Results for crystals of two elements: basal-plane thermal expansion coefficient at 300 K and volume per atom

Each row of the table is one of 8 crystals of two elements. The columns hold basal-plane thermal expansion coefficient at 300 K and volume per atom, and these were computed in VASP with r2SCAN.

```
crystal          basal-plane thermal expansion coefficient at 300 K (×10⁻⁶/K)  volume per atom (Å³)
SiC (P6_3mc)                                                              2.3                  10.3
SiC (wurtzite)                                                            2.2                  10.3
AlN (R3m)                                                                 3.1                  10.4
ZrO2 (P4_2/nmc)                                                           8.6                  11.3
CrSi2 (P6_222)                                                            7.8                  11.6
SiO2 (P3_221)                                                            12.1                  12.7
MoSi2 (P6_222)                                                            7.7                  13.3
Al2Cu (I4/mcm)                                                           11.4                  14.4
```

Compare the columns for volume per atom and basal-plane thermal expansion coefficient at 300 K. Where the volume per atom is larger, the basal-plane thermal expansion coefficient at 300 K is mostly larger too. The tendency does not hold everywhere. Take MoSi2 and ZrO2. The volume per atom of MoSi2 is 13.3 Å³ and that of ZrO2 is 11.3 Å³, so MoSi2 has the larger volume per atom. Even so, the basal-plane thermal expansion coefficient at 300 K of MoSi2 is smaller than that of ZrO2, 7.7 ×10⁻⁶/K compared with 8.6 ×10⁻⁶/K. SiO2 has the largest basal-plane thermal expansion coefficient at 300 K in the table, 12.1 ×10⁻⁶/K. At the other end, SiC (wurtzite) has the smallest basal-plane thermal expansion coefficient at 300 K, 2.2 ×10⁻⁶/K.